The table below lists the effective electron mass and minimum direct gap of 7 crystals of space group Cmm2, calculated at the PBEsol level with SIESTA. All calculations were carried out on structures that had been relaxed beforehand using r2SCAN.

```json
[
  {"crystal": "ZrHf2SiO8", "electron mass (mₑ)": 0.765, "minimum direct gap (eV)": 2.5},
  {"crystal": "Ba3ZrTi2O9", "electron mass (mₑ)": 0.600, "minimum direct gap (eV)": 2.3},
  {"crystal": "Mg2Sb3AsO12", "electron mass (mₑ)": 0.248, "minimum direct gap (eV)": 0.9},
  {"crystal": "Hf2SiGeO8", "electron mass (mₑ)": 0.642, "minimum direct gap (eV)": 2.6},
  {"crystal": "Mg2TaSb3O12", "electron mass (mₑ)": 0.382, "minimum direct gap (eV)": 1.8},
  {"crystal": "Hf2SiSnO8", "electron mass (mₑ)": 0.472, "minimum direct gap (eV)": 2.8},
  {"crystal": "Mg2BiSb3O12", "electron mass (mₑ)": 0.226, "minimum direct gap (eV)": 0.4}
]
```

A larger minimum direct gap is mostly found in crystals whose effective electron mass is also larger. This trend does not hold for every pair, however. Of ZrHf2SiO8 and Hf2SiSnO8, ZrHf2SiO8 has the larger effective electron mass (0.765 mₑ against 0.472 mₑ), yet its minimum direct gap (2.5 eV) is smaller than that of Hf2SiSnO8 (2.8 eV). Averaged over the 3 crystals that contain antimony, the minimum direct gap is 1.0 eV, compared with 2.5 eV for the others.

Calculations of this kind do not show whether all of these crystals can be made, and some of them exist only on paper.